# Table of band gaps for crystals of three elements

The following table contains the band gaps of 12 crystals of three elements. None of the values are measured. They were obtained from calculations with r2SCANh in the unnamed plane-wave code. All structures had first been relaxed using r2SCAN, and these calculations start from the relaxed geometries. The mean atomic mass is not a result of the calculations. It follows directly from the chemical formula.

| crystal | structure | band gap (eV) | mean atomic mass (u) |
|---|---|---|---|
| Lu2GeTe | I-42d | 1.07 | 137.5 |
| ZnSnSb2 | I-42d | 0.60 | 106.9 |
| Ga5InSb6 | P3m1 | 0.51 | 99.5 |
| Ga5InAs6 | P3m1 | 0.95 | 76.1 |
| Mg2TeSe | I-42d | 3.50 | 63.8 |
| ScIn5N6 | P3m1 | 1.13 | 58.6 |
| AlBiO3 | R3c | 4.14 | 56.8 |
| Ga5InP6 | P3m1 | 1.79 | 54.1 |
| TaVO5 | P2_1/m | 2.76 | 44.6 |
| GaCuO2 | R-3m | 2.14 | 41.3 |
| AlSbO3 | R3m | 4.29 | 39.3 |
| ScAl5N6 | P3m1 | 4.16 | 22.0 |

A larger band gap usually goes together with a lower mean atomic mass in this table. Not every pair follows this rule. With 3.50 eV against 1.79 eV, Mg2TeSe has a larger band gap than Ga5InP6, but its mean atomic mass is higher: 63.8 u compared with 54.1 u. AlBiO3 also departs from the tendency. Its band gap of 4.14 eV is larger than the 2.14 eV of GaCuO2, yet its mean atomic mass, 56.8 u, is higher than that of GaCuO2, which is 41.3 u. The values of band gap span the interval between Ga5InSb6, at 0.51 eV, and AlSbO3, at 4.29 eV. The 3 crystals that contain aluminium have a mean band gap of 4.20 eV, compared with 1.61 eV for the others. A clear trend appears in the series Ga5InP6 1.79 eV, Ga5InAs6 0.95 eV, Ga5InSb6 0.51 eV. Here a single element moves down its group, and the band gap becomes smaller each time.